Heat capacity at 300 K and refractive index of crystals that contain fluorine

This table covers 10 crystals that contain fluorine. For each crystal it gives the heat capacity at 300 K and refractive index. The values come from calculations with PBEsol in Quantum ESPRESSO 7.5.

| crystal | isobaric heat capacity at 300 K (J/(K·mol of atoms)) | long-wavelength refractive index |
|---|---|---|
| BaSrF4 (P4/mmm) | 24 | 1.534 |
| MgZnF4 (I4_1md) | 21 | 1.513 |
| K2MgZnF6 (Fm-3m) | 23 | 1.493 |
| CaF2 (fluorite) | 23 | 1.522 |
| PbF2 (fluorite) | 25 | 1.843 |
| BaPb3F8 (Pm-3m) | 25 | 1.769 |
| PbIF (P4/nmm) | 25 | 2.457 |
| KHF2 (I4/mcm) | 19 | 1.393 |
| GaF3 (R-3c) | 21 | 1.531 |
| Cs2NaInF6 (Fm-3m) | 24 | 1.543 |

No crystal in the table has a refractive index above that of PbIF, which is 2.457. No crystal has one below that of KHF2, which is 1.393. As a rule, a higher heat capacity at 300 K goes with a higher refractive index in this table. An exception is K2MgZnF6. Its heat capacity at 300 K of 23 J/(K·mol of atoms) is higher than the 21 J/(K·mol of atoms) of GaF3. Its refractive index of 1.493 is lower than the 1.531 of GaF3. Take the 3 crystals that contain lead. Their refractive indices average 2.023. The remaining crystals average 1.504.